### Electron affinity, minimum direct gap and mean nearest-neighbour distance for a set of single layers

The electron affinity, minimum direct gap and mean nearest-neighbour distance in the following table were computed in CP2K 2026.2 with optB88-vdW, for 12 single layers.

| crystal | electron affinity (eV) | minimum direct gap (eV) | mean nearest-neighbour distance (Å) |
|---|---|---|---|
| Nb2O5 | 6.90 | 2.75 | 1.8500 |
| ZrNCl | 5.10 | 2.15 | 2.3522 |
| HfTiS4 | 5.96 | 0.50 | 2.4676 |
| Zr2PtSnS8 | 5.66 | 0.91 | 2.4891 |
| Hf2SnS6 | 5.89 | 1.58 | 2.5319 |
| ZrHfS4 | 5.54 | 1.20 | 2.5450 |
| Bi4BrCl3O4 | 5.37 | 2.56 | 2.6206 |
| Sb2S3 | 5.56 | 1.15 | 2.7599 |
| BiSbBr6 | 4.67 | 2.71 | 2.8833 |
| CdI2 | 3.91 | 2.80 | 3.0495 |
| Bi5SbTe9 | 4.63 | 1.17 | 3.1242 |
| PbBi2Te4 | 4.58 | 1.32 | 3.1945 |

On the whole, the mean nearest-neighbour distance tends to be smaller where the electron affinity is larger. This does not hold for Hf2SnS6 and ZrNCl. Although Hf2SnS6 has a larger electron affinity, 5.89 eV against 5.10 eV, its mean nearest-neighbour distance of 2.5319 Å is larger than the 2.3522 Å of ZrNCl. The smallest electron affinity belongs to CdI2, at 3.91 eV. The largest belongs to Nb2O5, at 6.90 eV.